What follows is a table of substitution energy and distance to the site's neighbours for 10 gallium-doped crystals, computed with PBE in VASP 6.6.1.

```
crystal	crystal structure	defect	substitution energy (eV)	mean distance to neighbours (Å)
Sc2Al	P6_3/mmc	Ga-doped, cell of 36 atoms	-0.41	3.09
Al2Cu	I4/mcm	Ga-doped, cell of 24 atoms	0.17	2.96
Sb	R-3m	Ga-doped, cell of 32 atoms	0.32	2.80
ZnHgTeSe	R3m	Ga-doped, cell of 28 atoms	0.65	2.75
Mo3Si	Fm-3m	Ga-doped, cell of 32 atoms	0.67	2.72
ZnAlInS4	R3m	Ga-doped, cell of 28 atoms	0.32	2.55
Ni3Si	Cu3Au type	Ga-doped, cell of 32 atoms	0.67	2.52
Ba2AgSi3	Fddd	Ga-doped, cell of 24 atoms	0.21	2.51
YAl3N4	C2/m	Ga-doped, cell of 32 atoms	2.18	2.19
SiC	I-4m2	Ga-doped, −1.2% biaxial strain in the (001) plane, cell of 32 atoms	2.62	2.00
```

The distance to the site's neighbours is largest for Ga-doped Sc2Al (3.09 Å) and smallest for Ga-doped SiC (2.00 Å). On the whole, the distance to the site's neighbours goes down as the substitution energy goes up: where the substitution energy is higher, the distance to the site's neighbours is mostly smaller. An example that does not fit is Ga-doped ZnHgTeSe, whose substitution energy of 0.65 eV is higher than the 0.21 eV of Ga-doped Ba2AgSi3, while its distance to the site's neighbours, at 2.75 Å, is larger than the 2.51 Å of Ga-doped Ba2AgSi3. If you separate out the 4 crystals that contain silicon, their mean distance to the site's neighbours is 2.44 Å, compared with 2.72 Å for the rest. The defects are neutral, and their energies refer to atoms exchanged with the pure elements.